Calculated with r2SCAN in VASP, the density of states near the Fermi level and volume per atom of 20 crystals that contain indium are collected in the table below.

```
crystal	DOS within 0.2 eV of the Fermi level (states/eV per atom)	volume per atom (Å³)
InCuTe2 (R3m)	0.095	30.268
AgInTe2 (R3m)	0.135	34.237
GaIn (Aem2)	0.209	24.026
InCuAgIr (Pmmm)	0.257	15.701
CaIn2C2 (P2/m)	0.262	18.182
YAl2InAs4 (P4/mmm)	0.305	21.486
InCu (P4/mmm)	0.325	17.043
In4Au3Sn2 (P3m1)	0.327	24.234
In2CuAuSn4 (P-3m1)	0.341	25.008
InAg (Fd-3m)	0.361	21.048
Al2GaInSe6 (P-3m1)	0.369	24.234
GaIn3Te3Se (Immm)	0.396	27.943
Mn4AlInB4 (Cmmm)	0.396	10.566
ScTaInAs (Pmmn)	0.443	20.958
In6Rh (P4/mmm)	0.445	23.954
InFeAsN (P3m1)	0.486	16.068
InSb (R-3m)	0.607	28.244
In2Ni3Au (P6/mmm)	0.772	16.649
Ti4Al3In (Cmmm)	0.775	16.786
ScInSn (half-Heusler)	0.967	27.164
```

The volume per atom and the density of states near the Fermi level vary here without an evident connection. ScInSn has the highest density of states near the Fermi level, 0.967 states/eV per atom, while InCuTe2 has the lowest, 0.095 states/eV per atom. The volume per atom barely differs between InCu (17.043 Å³) and Ti4Al3In (16.786 Å³), while the density of states near the Fermi level does: 0.325 states/eV per atom against 0.775 states/eV per atom.